Table of surface energy and minimum direct gap for films that contain carbon

Below are 9 films that contain carbon. For each, the table gives surface energy and minimum direct gap as calculated with PBEsol in Quantum ESPRESSO.

```
crystal           crystal structure    film  surface energy (J/m²)  minimum direct gap (eV)
Cs4CuRhC4(11-20)              P-3m1   5.6 Å                   0.15                     0.63
LiHC2O2(010)                    P-1   4.7 Å                   0.28                     2.92
Si3Ge4C(010)                     Cm   9.4 Å                   0.87                     0.30
Si4Ge2SnC3(100)               I-4m2   3.5 Å                   0.94                     0.17
ZrSiC2(11-20)                   R3m   6.6 Å                   1.52                     0.89
Al4C3(11-20)                   R-3m   6.7 Å                   1.95                     1.66
TiC(110)                zinc blende  10.0 Å                   2.07                     0.49
BPC2(110)                    P222_1  14.3 Å                   2.10                     0.40
TiSiC2(11-20)                P6_3mc   6.4 Å                   2.17                     0.88
```

The minimum direct gap does not follow the surface energy in any clear way in these data. The highest surface energy is that of TiSiC2(11-20), at 2.17 J/m². The lowest surface energy is that of Cs4CuRhC4(11-20), at 0.15 J/m².